# Crystals of space group P4/mmm that contain indium compared by elastic constant C44, elastic constant C13, volume per atom and elastic constant C12

Using UPET and the PET-OMAD-S method, we computed the elastic constant C44, elastic constant C13, volume per atom and elastic constant C12 for 14 crystals of space group P4/mmm that contain indium, and the table gathers them in one place.

| crystal | C44 (GPa) | C13 (GPa) | volume per atom (Å³) | C12 (GPa) |
|---|---|---|---|---|
| La6MgIn | 13.60 | 25.91 | 31.22 | 28 |
| Cs2InAgI6 | 6.30 | 10.88 | 40.33 | 11 |
| Sc6InB2Sb | 57.92 | 27.80 | 19.53 | 29 |
| Cs2InAuBr6 | 8.86 | 17.68 | 32.63 | 17 |
| In2Pt8Bi | 52.64 | 153.30 | 17.17 | 158 |
| Ba2TaInO6 | 71.43 | 78.96 | 14.30 | 90 |
| Y6InPbC2 | 61.26 | 28.63 | 22.99 | 29 |
| Al7In | 29.71 | 60.57 | 17.36 | 53 |
| LuInN2 | 125.34 | 64.15 | 12.71 | 17 |
| Ti6AlInC2 | 71.99 | 72.09 | 14.49 | 74 |
| Zn4InAs3 | 7.55 | 29.57 | 19.89 | 20 |
| Cs2InTlCl6 | 4.89 | 12.08 | 32.04 | 12 |
| CaIn2Sn | 24.19 | 31.55 | 25.09 | 31 |
| InAg6Pb | 24.22 | 76.94 | 18.53 | 82 |

The largest volume per atom belongs to Cs2InAgI6 (40.33 Å³), while LuInN2 has the smallest (12.71 Å³). The elastic constant C13 and the volume per atom are broadly linked in an inverse way, in that crystals with a higher elastic constant C13 mostly show a smaller volume per atom.

One exception is In2Pt8Bi. Its elastic constant C13 of 153.30 GPa is higher than the 64.15 GPa of LuInN2, but its volume per atom, at 17.17 Å³, is larger than that of LuInN2, at 12.71 Å³. CaIn2Sn and Sc6InB2Sb also go against the trend. Although CaIn2Sn has the higher elastic constant C13 of the two (31.55 GPa versus 27.80 GPa), the volume per atom of CaIn2Sn is larger: 25.09 Å³, compared with 19.53 Å³ for Sc6InB2Sb. The 3 crystals that contain caesium have a mean volume per atom of 35.00 Å³, while the rest average 19.39 Å³.